The following table gives calculated transverse speed of sound and minimum optical phonon frequency for 10 crystals of space group C2/m. The calculations used MACE-MPA-0+D3(BJ) as implemented in MACE.

```
crystal,transverse speed of sound (km/s),min. optical phonon at Γ (cm⁻¹)
Bi2Sb2Te5S,1.6,38
LiHf2BiO6,1.8,-36
GaIn3Cu4O8,2.4,57
Sc2Se3,2.5,58
Ce3ZrO8,3.2,60
MgZn4O5,3.5,122
Ca2TiPtO6,3.7,-177
YSc2In3N6,4.2,128
Mg4ZrTiO8,4.4,60
Sc4AlInN6,5.3,157
```

On the whole, the transverse speed of sound increases with the minimum optical phonon frequency, though the trend admits exceptions. Take GaIn3Cu4O8 and Ca2TiPtO6. The minimum optical phonon frequency of GaIn3Cu4O8 is higher, 57 cm⁻¹ against −177 cm⁻¹, but its transverse speed of sound, 2.4 km/s, is lower than that of Ca2TiPtO6, 3.7 km/s. In the table, negative phonon frequencies denote imaginary frequencies, which indicate that the structure is not stable in this form.